## Crystals that contain tungsten: mean nearest-neighbour distance and Young's modulus

I calculated the mean nearest-neighbour distance and Young's modulus of 10 crystals that contain tungsten with PET-OMAD-S+D3(BJ). The program used was UPET 0.3.1. The results are collected in the table. The mean atomic mass column was not calculated. It comes from the formula of each crystal.

\begin{tabular}{lrrrr}
\hline
crystal & structure & mean nearest-neighbour distance (Å) & mean atomic mass (u) & Young's modulus (GPa) \\
\hline
W3MoO8 & P-6m2 & 2.026 & 64.62 & 149 \\
W2Mo2SeS7 & Pm & 2.391 & 71.91 & 127 \\
W5Se4S6 & Cm & 2.417 & 95.16 & 122 \\
W2TeS3 & Pmn2\_1 & 2.440 & 98.58 & 128 \\
W2Mo2TeSe6S & P3m1 & 2.504 & 99.42 & 116 \\
W2MoSi6 & C222 & 2.530 & 70.24 & 368 \\
W2TeSe3 & P-3m1 & 2.546 & 122.03 & 116 \\
W2Mo2Te5SeS2 & Pm & 2.548 & 111.72 & 105 \\
W4Te3Se5 & Cm & 2.561 & 126.08 & 114 \\
WMoTe3S & Pmn2\_1 & 2.598 & 115.77 & 111 \\
\hline
\end{tabular}

Of all crystals in the table, W2MoSi6 has the highest Young's modulus, at 368 GPa. W2Mo2Te5SeS2 has the lowest Young's modulus, at 105 GPa. The columns for mean atomic mass and Young's modulus show a trend. The Young's modulus mostly decreases as the mean atomic mass increases. Comparing W2TeSe3 and W2Mo2Te5SeS2 shows an exception. The mean atomic mass is higher for W2TeSe3 (122.03 u) than for W2Mo2Te5SeS2 (111.72 u). The Young's modulus, however, is higher for W2TeSe3 (116 GPa) than for W2Mo2Te5SeS2 (105 GPa).

Calculations of this kind do not show whether all of these crystals can be made. Some of them exist only on paper.